Minimum direct gaps for crystals that contain sodium

Calculations with r2SCANh in VASP 6.6.1 gave the minimum direct gaps shown here. The table contains 9 crystals that contain sodium. The structures used here come from an earlier relaxation with PBEsol. The mean atomic mass is not a result of the calculations. It follows from the formula.

| crystal | structure | minimum direct gap (eV) | mean atomic mass (u) |
|---|---|---|---|
| NaHF2 | R-3m | 8.80 | 15 |
| NaAgB2H8 | P3m1 | 4.58 | 13 |
| NaLiS | P6_3/mmc | 4.47 | 21 |
| NaI | CsCl type | 3.82 | 75 |
| BaNaCeSbO6 | F-43m | 3.42 | 52 |
| Na2Te | antifluorite | 3.18 | 58 |
| Na2S3 | Cmc2_1 | 2.30 | 28 |
| Na2Se3 | Cmc2_1 | 1.36 | 57 |
| Na2Te3 | Cmce | 1.23 | 86 |

The minimum direct gap and the mean atomic mass tend to move in opposite directions. Where the minimum direct gap is larger, the mean atomic mass is mostly lower. NaI and Na2S3 form an exception. The minimum direct gap of NaI is 3.82 eV, against 2.30 eV for Na2S3. The mean atomic mass of NaI is 75 u, which is higher than the 28 u of Na2S3. NaHF2 has the largest minimum direct gap, with 8.80 eV. Na2Te3 has the smallest, with 1.23 eV.